The change in volume per atom and distance to the site's neighbours of 7 point defects in crystals that contain tin were obtained from LDA calculations performed with CP2K and are collected in the table.

```
crystal     crystal structure                                            defect  change in volume (%)  mean distance to neighbours (Å)
Cd2Sn2Sb3P                 C2                                            25% Bi                  1.00                           2.9695
Si4GeSn3                  R3m                                          6.25% Al                  0.54                           2.5729
Sn2SbCl                  R-3m                        Bi-doped, cell of 28 atoms                  0.45                           3.0623
ZnSnP2                  I-42d                        Pb-doped, cell of 40 atoms                  0.42                           2.5499
CdSnSb2                 I-42d  25% In, +0.75% biaxial strain in the (001) plane                 −0.15                           2.7946
GeSnO4                P-42_1m                        Ga-doped, cell of 24 atoms                 −1.73                           1.9735
Si3Ge4Sn                 Pmm2                         B-doped, cell of 32 atoms                 −2.73                           2.0999
```

Of all entries, Cd2Sn2Sb3P with 25% Bi has the largest change in volume per atom and B-doped Si3Ge4Sn the smallest, with 1.00 % and −2.73 % respectively. Where the change in volume per atom is larger, the distance to the site's neighbours is mostly larger too. Not every pair fits. For Cd2Sn2Sb3P with 25% Bi the change in volume per atom is 1.00 % and the distance to the site's neighbours is 2.9695 Å. For Bi-doped Sn2SbCl they are 0.45 % and 3.0623 Å. The distance to the site's neighbours of Cd2Sn2Sb3P with 25% Bi is smaller, although its change in volume per atom is larger. When the crystals are divided according to whether they contain germanium, mean changes in volume per atom of −1.31 % (for the 3 that do) and 0.43 % (for the others) are found.